The table lists the degree of spin polarisation near the Fermi level, maximum atomic spin moment and density of states near the Fermi level of 8 crystals that contain boron. All values were calculated with PBE in GPAW. The crystal structures had been relaxed with PBEsol before these calculations.

| crystal | structure | degree of spin polarisation (%) | max. spin moment of an atom (μB) | DOS within 0.2 eV of the Fermi level (states/eV per atom) |
|---|---|---|---|---|
| FeCo2NiB2 | Cm | 45.99 | 1.91 | 1.04 |
| CoPdB | Ima2 | 44.75 | 0.78 | 0.94 |
| Nb2MnB2 | P4/mbm | 30.63 | 0.44 | 0.52 |
| FePdB | Ima2 | 42.15 | 2.29 | 0.64 |
| MnW2B2 | P4/mbm | 10.55 | 1.74 | 0.46 |
| FeNiB | Fmmm | 6.56 | 1.60 | 0.83 |
| MnCuB8 | C2/m | 3.43 | 0.53 | 0.28 |
| CoNiB | Fmmm | 19.87 | 0.65 | 0.80 |

The degree of spin polarisation near the Fermi level ranges from 3.43 % for MnCuB8 to 45.99 % for FeCo2NiB2. The density of states near the Fermi level and the degree of spin polarisation near the Fermi level tend to rise together. A higher density of states near the Fermi level usually goes with a higher degree of spin polarisation near the Fermi level. FeNiB and Nb2MnB2 go against this trend. FeNiB has the higher density of states near the Fermi level of the two, 0.83 states/eV per atom against 0.52 states/eV per atom. Yet its degree of spin polarisation near the Fermi level is lower: 6.56 % against 30.63 %. The 3 crystals that contain cobalt have a mean degree of spin polarisation near the Fermi level of 36.87 %. The others have a mean of 18.66 %.